Below, the minimum direct gaps of 15 crystals of space group P-3m1 that contain oxygen are shown. These values were obtained from PBEsol calculations in FLEUR. Relaxation of the structures was done beforehand, with PBE. The mean atomic mass was not calculated here. It is given by the chemical formula alone.

| crystal | mean atomic mass (u) | minimum direct gap (eV) |
|---|---|---|
| LaLuAl2O6 | 46.4 | 3.6 |
| Y2SO2 | 48.4 | 3.2 |
| La2O3 | 65.2 | 3.9 |
| Sr2MgNb2PbO9 | 49.1 | 3.0 |
| Ca2Li2Mg2O5 | 20.2 | 4.2 |
| LuYAl2O6 | 41.4 | 3.7 |
| AlInCu2O4 | 41.6 | 1.1 |
| Ba2SrTi3O9 | 43.3 | 1.9 |
| Ba2SrHf3O9 | 69.4 | 3.7 |
| LaYGa2O6 | 46.3 | 2.7 |
| LaAl2BiO6 | 49.8 | 2.4 |
| Sc2O3 | 27.6 | 3.8 |
| Lu2Ge2O5 | 63.9 | 0.9 |
| Mg2ZnO3 | 27.0 | 2.9 |
| HfAl2PbO6 | 53.6 | 1.7 |

The minimum direct gap ranges from 0.9 eV for Lu2Ge2O5 to 4.2 eV for Ca2Li2Mg2O5. Between minimum direct gap and mean atomic mass, no clear connection appears in this table.